## A comparison of mean nearest-neighbour distance and surface energy across films with (10-10) faces that contain ruthenium

Listed below are the mean nearest-neighbour distance and surface energy of 11 films with (10-10) faces that contain ruthenium, each of them calculated at the PET-OMat-S level with UPET.

\begin{tabular}{lrrrr}
\hline
crystal & crystal structure & film & mean nearest-neighbour distance (Å) & surface energy (J/m²) \\
\hline
Ni2RuSi6(10-10) & P-3m1 & 6.7 Å & 2.324 & 1.30 \\
RuMoP(10-10) & P-62m & 15.7 Å & 2.352 & 2.49 \\
NiRuSi(10-10) & P-62m & 17.3 Å & 2.400 & 2.07 \\
Co3IrRu2(10-10) & P-3m1 & 6.8 Å & 2.483 & 2.45 \\
TiNbAl2Ru4(10-10) & R-3m & 5.0 Å & 2.495 & 2.62 \\
Al2Ru(10-10) & CdI2 type & 14.8 Å & 2.535 & 1.52 \\
TiNb3Al2Ru6(10-10) & P-3m1 & 7.5 Å & 2.570 & 2.50 \\
ZrRuAs(10-10) & P-62m & 17.0 Å & 2.599 & 1.84 \\
RuRe(10-10) & R-3m & 5.5 Å & 2.603 & 2.86 \\
IrRu(10-10) & P-3m1 & 4.7 Å & 2.607 & 2.64 \\
Ru(10-10) & hcp & 7.1 Å & 2.617 & 2.82 \\
\hline
\end{tabular}

- The highest surface energy in the table is found for RuRe(10-10), namely 2.86 J/m², and the lowest for Ni2RuSi6(10-10), namely 1.30 J/m².
- On the whole, crystals with a larger mean nearest-neighbour distance also tend to have a higher surface energy, although the tendency is not without exceptions.
- The comparison between Al2Ru(10-10) and RuMoP(10-10) does not fit this picture. The mean nearest-neighbour distance of Al2Ru(10-10) is 2.535 Å, larger than the 2.352 Å of RuMoP(10-10), but the surface energy of Al2Ru(10-10) is lower, at 1.52 J/m² compared with 2.49 J/m².
- A close match in mean nearest-neighbour distance does not guarantee a similar surface energy: ZrRuAs(10-10) and IrRu(10-10), with 2.599 Å and 2.607 Å, have a surface energy of 1.84 J/m² and 2.64 J/m² respectively.